## Defect formation energy and outward shift of the neighbours for a set of tellurium vacancies in crystals that contain selenium

This table holds calculated defect formation energy and outward shift of the neighbours for 13 tellurium vacancies in crystals that contain selenium. The method is PET-MAD-S 1.6+D3(BJ), the program UPET.

| crystal | crystal structure | defect | defect formation energy (eV) | mean outward shift of neighbours (Å) |
|---|---|---|---|---|
| BiSb3Te4Se2 | R3m | Te vacancy (site 4 of 4), cell of 29 atoms | 1.8 | -0.2 |
| BiSbTe2Se | R3m | Te vacancy (next to 3 Bi), cell of 34 atoms | 1.8 | -0.2 |
| InSb3Te3Se3 | P1 | Te vacancy (next to 2 In and 1 Sb), cell of 29 atoms | 1.5 | -0.3 |
| Bi4Te3Se3 | R3m | Te vacancy (site 1 of 3), cell of 29 atoms | 1.9 | -0.2 |
| BiSb3Te5Se | R3m | Te vacancy (site 4 of 5), cell of 29 atoms | 1.9 | -0.2 |
| BiSb3Te3Se3 | Pm | Te vacancy (next to 1 Bi and 2 Sb), cell of 39 atoms | 1.6 | -0.1 |
| Hg2TeSe | R3m | Te vacancy, cell of 27 atoms | 1.4 | -0.5 |
| Mo4Te3SeS4 | Pm | Te vacancy (site 3 of 3), cell of 23 atoms | 2.0 | 0.0 |
| Sb2TeSe2 | R-3m | Te vacancy, cell of 34 atoms | 1.4 | 0.0 |
| Zn4TeSe2S | P3m1 | Te vacancy, cell of 31 atoms | 2.9 | -0.4 |
| Sb4Te3Se3 | C2/m | Te vacancy (6-fold site), cell of 29 atoms | 1.7 | -0.1 |
| Bi2Sb2Te3Se3 | R3m | Te vacancy (site 3 of 3), cell of 29 atoms | 1.9 | -0.2 |
| Zn2TeSe | P3m1 | Te vacancy, cell of 35 atoms | 3.0 | -0.4 |

Here the outward shift of the neighbours says little about the defect formation energy. For the 8 crystals that contain antimony, the mean defect formation energy is 1.7 eV. For the rest it is 2.2 eV. Defect energies are for neutral defects, with atoms exchanged with the pure elements.